Computed volume per atom, elastic constant C44 and shear modulus of selected crystals that contain copper

The table lists the volume per atom, elastic constant C44 and shear modulus of 12 crystals that contain copper. All values were calculated with MACE-MPA-0 in MACE.

| crystal | volume per atom (Å³) | C44 (GPa) | shear modulus (GPa) |
|---|---|---|---|
| InCuSn2 (P4/mmm) | 23.49 | 8.3 | 5.78 |
| CuPdSn2 (P-3m1) | 20.08 | 35.7 | 22.15 |
| RbScCuN2 (P-4m2) | 19.32 | 6.1 | 15.07 |
| GaNi4CuSe8 (F-43m) | 19.21 | 34.1 | 26.95 |
| NiCuSn2 (P3m1) | 18.43 | 47.1 | 34.76 |
| Al4CuPt (P4/mmm) | 17.11 | 40.9 | 40.63 |
| CuBiO2 (P4mm) | 15.43 | 8.8 | 20.89 |
| InCuO2 (P6_3/mmc) | 14.40 | 16.3 | 32.05 |
| Sc2CuAgO4 (P-6m2) | 13.70 | 12.0 | 36.45 |
| CuIr (P3m1) | 13.47 | 71.6 | 95.14 |
| Fe2NiCu (P3m1) | 11.85 | 38.4 | 47.53 |
| Co2NiCu2 (R3m) | 11.34 | 63.7 | 77.60 |

The elastic constant C44 ranges from 6.1 GPa for RbScCuN2 to 71.6 GPa for CuIr. The elastic constant C44 and the shear modulus tend to rise together. This holds for most, though not necessarily all, entries. Compare CuPdSn2 with Sc2CuAgO4. CuPdSn2 has the higher elastic constant C44 of the two, 35.7 GPa against 12.0 GPa. Its shear modulus is still lower, 22.15 GPa against 36.45 GPa. This pair is an exception. NiCuSn2 and Fe2NiCu likewise contradict the tendency. Of the two, NiCuSn2 has the higher elastic constant C44 (47.1 GPa versus 38.4 GPa). The shear modulus of NiCuSn2 (34.76 GPa) is still lower than that of Fe2NiCu (47.53 GPa). The mean elastic constant C44 is 12.4 GPa for the 3 crystals that contain oxygen. For the rest it is 38.4 GPa.